# Computed ionisation energy, energy above the bulk and electron affinity across sheets that contain antimony

For 10 sheets that contain antimony, the ionisation energy, energy above the bulk and electron affinity were calculated in GPAW at the r2SCAN+D3(BJ) level and are listed below.

| crystal | form | ionisation energy (eV) | energy above the bulk (J/m²) | electron affinity (eV) |
|---|---|---|---|---|
| Sb6Te7Se2 | 2 layers | 4.98 | 0.320 | 4.36 |
| Sb4Te5Se | single layer | 5.02 | 0.323 | 4.25 |
| Sb4Se3S3 | 2 layers | 5.45 | 0.451 | 4.23 |
| YSbI6 | 2 layers | 6.43 | 0.177 | 3.51 |
| SiSbTe3 | single layer | 5.12 | 0.285 | 3.79 |
| Sb2Te2Se | 2 layers | 5.00 | 0.311 | 4.40 |
| Sb2S2O | 2 layers | 5.47 | 0.426 | 3.59 |
| In2Bi2Sb2Te9 | single layer | 5.25 | 0.309 | 4.74 |
| Sb4Te3Se3 | 2 layers | 5.05 | 0.331 | 4.52 |
| SrSbSe2F | single layer | 4.88 | 0.499 | 4.77 |

Where ionisation energy is higher, electron affinity is usually smaller. Against the tendency, In2Bi2Sb2Te9 shows a higher ionisation energy than Sb6Te7Se2 (5.25 eV vs. 4.98 eV), while its electron affinity is larger (4.74 eV vs. 4.36 eV). Of all entries, YSbI6 has the highest ionisation energy at 6.43 eV, while SrSbSe2F has the lowest at 4.88 eV.